The table lists the reflectance at 589 nm, lattice parameter a, density and extinction coefficient at 193 nm of 6 crystals of space group I-42m that contain sulfur, calculated with PBEsol in VASP.

| crystal | reflectance at 589 nm (%) | a (Å) | density (g/cm³) | extinction coefficient at 193 nm |
|---|---|---|---|---|
| Mg2GaAgS4 | 20.9 | 5.680 | 3.389 | 1.632 |
| Mg2InAgS4 | 20.6 | 5.758 | 3.584 | 1.773 |
| ZnCu2GeS4 | 26.7 | 5.257 | 4.486 | 1.944 |
| GaInCu2S4 | 27.0 | 5.398 | 4.690 | 2.097 |
| Cu2HgGeS4 | 30.9 | 5.463 | 5.625 | 1.676 |
| GaInAu2S4 | 26.3 | 5.567 | 6.626 | 1.867 |

- A larger lattice parameter a usually goes with a lower extinction coefficient at 193 nm in this set.
- The trend fails for Mg2InAgS4 against Mg2GaAgS4: Mg2InAgS4 leads in lattice parameter a (5.758 Å against 5.680 Å), but its extinction coefficient at 193 nm is higher (1.773 against 1.632).
- Splitting the table, the 3 crystals that contain indium give a mean extinction coefficient at 193 nm of 1.912, the remaining ones 1.751.
- GaInCu2S4 has the highest extinction coefficient at 193 nm in the table, at 2.097, and Mg2GaAgS4 the lowest, at 1.632.